This brief covers 10 crystals that contain silver. For each, it gives elastic constant C12, effective hole mass and volume per atom. The values come from r2SCAN calculations run in GPAW 26.7.0.

```
crystal             C12 (GPa)  hole mass (mₑ)  volume per atom (Å³)
AgGaS2 (I-42d)           62.0             0.5                  21.7
NaAgSe (P4/nmm)          25.3             0.4                  23.4
NbAg3Te3Se (R3m)         13.7             0.5                  32.1
Mg2AlAgSe4 (I-42m)       46.8             1.6                  25.5
Ag2Se (Pn-3m)            41.2             0.8                  30.1
GaAgSe2 (I-42d)          51.0             0.2                  24.9
Cs2AgBiBr6 (Fm-3m)       16.2             0.4                  36.6
Zn2AlAgS4 (I-42m)        63.2             0.7                  20.3
Al2AgAsSe2 (I-4m2)       29.3             0.4                  24.2
GaAgTe2 (I-42d)          38.1             0.2                  30.5
```

Zn2AlAgS4 has the highest elastic constant C12 in the table: 63.2 GPa. NbAg3Te3Se has the lowest: 13.7 GPa. The trend is negative. A higher elastic constant C12 usually comes with a smaller volume per atom. Not every pair fits. For Mg2AlAgSe4, the elastic constant C12 is 46.8 GPa, higher than the 25.3 GPa of NaAgSe. Its volume per atom of 25.5 Å³ is larger than the 23.4 Å³ of NaAgSe. The tendency also breaks for Ag2Se and Al2AgAsSe2. Ag2Se leads in elastic constant C12 with 41.2 GPa to 29.3 GPa. Its volume per atom of 30.1 Å³ is nonetheless larger than the 24.2 Å³ found for Al2AgAsSe2.